The formation energy, density and volume per atom of 11 crystals that contain cobalt were calculated with LDA, using SIESTA, and are collected in the table. The mean atomic mass is not a result of the calculations but follows directly from the chemical formula.

```
crystal        structure  mean atomic mass (u)  formation energy (eV/atom)  density (g/cm³)  volume per atom (Å³)
CoP4                Immm                 36.57                       −0.03              4.4                  14.0
Co2P        antifluorite                 49.61                       −0.68              7.6                  10.8
CoAuSn2             Imm2                123.33                       −0.07             10.9                  18.7
CoPdPt2Si4            Pm                 83.48                       −0.70             10.1                  13.7
TiCo2Mo             Cmmm                 65.42                       −0.19              8.9                  12.2
TiCoGe             P-62m                 59.81                       −0.69              7.6                  13.0
Co5CuAg2            P3m1                 71.74                        0.29             10.1                  11.8
CoPt3Si4              Pm                 94.56                       −0.73             11.4                  13.8
Ta2Co9W              R3m                 89.68                       −0.31             13.4                  11.1
CoNiOsSi6           Imm2                 52.93                       −0.41              6.6                  13.3
TaCo2Mo             Cmmm                 98.69                       −0.11             12.9                  12.7
```

Sorting the crystals by volume per atom does not produce any clear ordering in mean atomic mass. CoP4 and CoPt3Si4 have nearly the same volume per atom (14.0 Å³ and 13.8 Å³), but their mean atomic mass differs clearly: 36.57 u against 94.56 u. The smallest volume per atom in the table is that of Co2P (10.8 Å³), and the largest volume per atom is that of CoAuSn2 (18.7 Å³).